# Table of crystals that contain aluminium with their degree of spin polarisation near the Fermi level and volume per atom

The table below lists the degree of spin polarisation near the Fermi level and volume per atom of 6 crystals that contain aluminium, all calculated with PBEsol in GPAW 26.7.0.

```
crystal             degree of spin polarisation (%)  volume per atom (Å³)
Al2RuBiO6 (R3)                                 92.3                10.492
Al2Co3Ni3 (P-6m2)                              75.3                11.022
AlCo2Ni (C2/m)                                 59.4                11.064
Ce2AlRuO6 (P4/mmm)                             83.7                11.141
AlCoNiRh (I-4m2)                               47.0                11.999
AlCoCuRu (F-43m)                               43.4                12.171
```

The volume per atom and the degree of spin polarisation near the Fermi level tend to move in opposite directions here. Where the volume per atom is larger, the degree of spin polarisation near the Fermi level is usually lower. A case that breaks the pattern is Ce2AlRuO6. Its volume per atom is larger than that of Al2Co3Ni3 (11.141 Å³ vs. 11.022 Å³), and still its degree of spin polarisation near the Fermi level is higher, 83.7 % against 75.3 % for Al2Co3Ni3. The degree of spin polarisation near the Fermi level ranges from 43.4 % for AlCoCuRu up to 92.3 % for Al2RuBiO6.